This table holds calculated refractive index, mean nearest-neighbour distance and minimum optical phonon frequency of 15 crystals of space group P6_3/mmc. Method: r2SCAN, program: unnamed code.

```
crystal,long-wavelength refractive index,mean nearest-neighbour distance (Å),min. optical phonon at Γ (cm⁻¹)
AlN,2.07,1.9009,258.6
LiO,1.70,1.7834,135.5
GaInO3,2.02,1.9875,86.8
AlCuO2,2.29,1.8716,76.7
Zr2SN2,2.93,2.2729,71.2
GaCuO2,2.34,1.8844,52.9
LiCuS,2.66,2.4209,52.0
ScAgO2,2.32,2.0854,39.6
MgS2,2.33,2.2580,39.4
AlAuS2,2.65,2.3272,34.9
LaCuO2,2.14,1.9578,30.4
YAuO2,2.26,2.0847,26.3
CsCdBr3,1.78,3.0067,25.0
AlAgS2,2.52,2.3724,17.3
AlCuSe2,2.62,2.3274,12.7
```

- Crystals with a higher minimum optical phonon frequency mostly have a smaller mean nearest-neighbour distance.
- The trend fails for Zr2SN2 against LaCuO2. Minimum optical phonon frequency: 71.2 cm⁻¹ and 30.4 cm⁻¹. Mean nearest-neighbour distance: 2.2729 Å and 1.9578 Å. So Zr2SN2 has the higher minimum optical phonon frequency, yet its mean nearest-neighbour distance is larger.
- A similar minimum optical phonon frequency need not mean a similar mean nearest-neighbour distance. GaCuO2 has 52.9 cm⁻¹ and 1.8844 Å, LiCuS has 52.0 cm⁻¹ and 2.4209 Å.